Calculated density, mean nearest-neighbour distance and formation energy for crystals that contain lithium

Below are 12 crystals that contain lithium. For each, the table gives density, mean nearest-neighbour distance and formation energy, calculated with PBEsol in Quantum ESPRESSO.

| crystal | density (g/cm³) | mean nearest-neighbour distance (Å) | formation energy (eV/atom) |
|---|---|---|---|
| NaLiTa2O6 (R32) | 7.178 | 2.02 | -2.72 |
| LiAg3O2 (Pn-3m) | 7.096 | 2.40 | -0.19 |
| LiCrTe2 (P-3m1) | 5.875 | 2.77 | -0.48 |
| Li3SbTe4 (Pm-3m) | 5.320 | 2.94 | -0.29 |
| Li2CuI3 (P-3m1) | 5.217 | 2.87 | -0.93 |
| Li2TiNiS4 (P2/m) | 3.399 | 2.36 | -1.10 |
| LiSnS3 (P4mm) | 3.113 | 2.48 | -0.32 |
| LiMnF3 (cubic perovskite) | 2.888 | 2.21 | -2.33 |
| Li7VO6 (R3) | 2.737 | 1.88 | -2.08 |
| Li2MgC2O6 (R-3) | 2.622 | 1.49 | -2.03 |
| Li6AsP (P4/mmm) | 2.133 | 2.68 | -0.45 |
| Li7Mg (Im-3m) | 0.752 | 2.97 | -0.02 |

- Li7Mg has the highest formation energy in the table, at -0.02 eV/atom. NaLiTa2O6 has the lowest formation energy, at -2.72 eV/atom.
- Look at mean nearest-neighbour distance and formation energy side by side. A larger mean nearest-neighbour distance usually comes with a higher formation energy.
- One exception is Li2CuI3 compared with LiAg3O2. The mean nearest-neighbour distance of Li2CuI3 is larger (2.87 Å against 2.40 Å). Its formation energy, -0.93 eV/atom, is still lower than the -0.19 eV/atom of LiAg3O2.
- The 4 crystals that contain oxygen have a mean formation energy of -1.76 eV/atom. The others average -0.74 eV/atom.